Comparing net spin moments per atom across crystals that contain cobalt

I calculated the net spin moments per atom of 17 crystals that contain cobalt with r2SCAN. The program used was GPAW 26.7.0. The results are collected in the table. The mean atomic mass follows from the formula alone. No calculation was needed for it.

| crystal | structure | mean atomic mass (u) | net moment per atom (μB) |
|---|---|---|---|
| Cs2ScCoBr6 | P-3m1 | 84.9 | 0.20 |
| CoPt2RuSi4 | Pm | 82.8 | 0.03 |
| CoRu | NiAs type | 80.0 | 1.12 |
| Nb2Co3Ru | P6_3/mmc | 77.3 | 0.76 |
| Co7Pt | Fm-3m | 76.0 | 1.72 |
| MnCo2Sb | Heusler | 73.6 | 1.50 |
| SrCo2As2 | I4/mmm | 71.1 | 0.29 |
| Al4CoPtRu2 | Cmmm | 70.5 | 0.06 |
| FeCo2Pd | I4/mmm | 70.0 | 1.78 |
| MnCrCo2Ge2 | P-3m1 | 61.7 | 1.28 |
| FeCo2Ge | Heusler | 61.6 | 1.50 |
| Co2NiSi | Heusler | 51.2 | 0.81 |
| MnAlCo2 | P4_2/mmc | 49.9 | 1.04 |
| CoRh2O4 | spinel | 47.0 | 0.00 |
| CoS2 | Pa-3 | 41.0 | 0.33 |
| TiAl8CoNi4 | P2/m | 39.8 | 0.13 |
| CdCoC2O6 | R-3 | 29.1 | 0.30 |

Knowing the mean atomic mass of a crystal in this table does not help much to guess its net spin moment per atom.